**Net spin moments per atom of crystals of space group Cmmm**

For this exercise I calculated the net spin moments per atom of 8 crystals of space group Cmmm with PW91, running FLEUR, and collected the results in the table below. Before these calculations, I relaxed the crystal structures with a different method, PBEsol. Only the mean atomic mass is not a calculated result here. The formula determines it.

```
crystal  net moment per atom (μB)  mean atomic mass (u)
CoRu                          1.1                  80.0
CoPd                          1.1                  82.7
Co2NiRu                       0.8                  69.4
CoCu                          0.8                  61.2
CoAg3                         0.4                  95.6
HfVO4                         0.2                  48.9
NbRuO4                        0.1                  43.0
CoIr3                         0.0                 158.9
```

Sorting the table by net spin moment per atom does not bring the mean atomic mass values into any recognizable order.